Values of change in volume per atom, maximum gap near the Fermi level, distance to the site's neighbours and maximum atomic spin moment in point defects in crystals that contain zinc

Below are calculated change in volume per atom, maximum gap near the Fermi level, distance to the site's neighbours and maximum atomic spin moment for 9 point defects in crystals that contain zinc. The values come from PBEsol calculations run in VASP 6.6.1.

```
crystal    crystal structure                      defect  change in volume (%)  max. gap near the Fermi level (eV)  mean distance to neighbours (Å)  max. spin moment of an atom (μB)
Mg6ZnO7                 R-3m                     4.76% N                 0.721                                 2.8                            2.141                              0.47
MgZnSiO4                Imma  Cu-doped, cell of 28 atoms                -0.193                                 2.1                            2.090                              0.59
Mg4ZnO5                 C2/m  Ag-doped, cell of 30 atoms                 2.505                                 1.7                            2.253                              0.39
MgZnO2                  P3m1                    12.5% Cu                -0.195                                 0.8                            1.983                              0.57
ScZnGaO4                 R3m   P-doped, cell of 28 atoms                 4.500                                 0.7                            2.455                              0.32
ZnSe2                   Pa-3  Br-doped, cell of 24 atoms                 0.865                                 0.4                            2.719                              0.37
ZnCr2O4               spinel   N-doped, cell of 28 atoms                -0.441                                 0.4                            1.924                              2.82
MgZnCd2O4                 Pm                    6.25% As                 4.013                                 0.4                            2.514                              0.29
Mg2ZnO3                P-3m1  Au-doped, cell of 24 atoms                 4.313                                 0.3                            2.301                              0.49
```

Across the table, the maximum atomic spin moment largely falls as the distance to the site's neighbours rises. The trend does not hold for Cu-doped MgZnSiO4 compared with MgZnO2 with 12.5% Cu. With a distance to the site's neighbours of 2.090 Å against 1.983 Å, Cu-doped MgZnSiO4 still has the larger maximum atomic spin moment, 0.59 μB against 0.57 μB. In the table, N-doped ZnCr2O4 has the smallest distance to the site's neighbours, 1.924 Å, and Br-doped ZnSe2 the largest, 2.719 Å.